**Data on crystals of space group Pnma: volume per atom and formation energy**

Calculations with MACE-MPA-0 in MACE gave the volume per atom and formation energy listed here for 12 crystals of space group Pnma. The mean atomic mass is not a calculated result but follows from the formula.

```
crystal  mean atomic mass (u)  volume per atom (Å³)  formation energy (eV/atom)
CaCO3                      20                  12.8                       -2.45
TiNiGe                     60                  14.1                       -0.68
FeMoP                      61                  12.0                       -0.62
FeB2                       26                   7.1                       -0.24
CoWSi                      90                  12.3                       -0.44
NbIrSi                    104                  15.0                       -0.87
HfPdSi                    104                  16.3                       -0.96
CoAs                       67                  13.5                       -0.30
CaTiO3                     27                  11.5                       -3.30
SrHfO3                     63                  13.9                       -3.56
InSe                       97                  26.7                       -0.42
MgNi2P                     43                  13.0                       -0.57
```

A higher mean atomic mass is, as a rule, accompanied by a larger volume per atom. The tendency does not hold for CoWSi and TiNiGe. Although the mean atomic mass of CoWSi, 90 u, is higher than that of TiNiGe, 60 u, its volume per atom of 12.3 Å³ is smaller than the 14.1 Å³ of TiNiGe.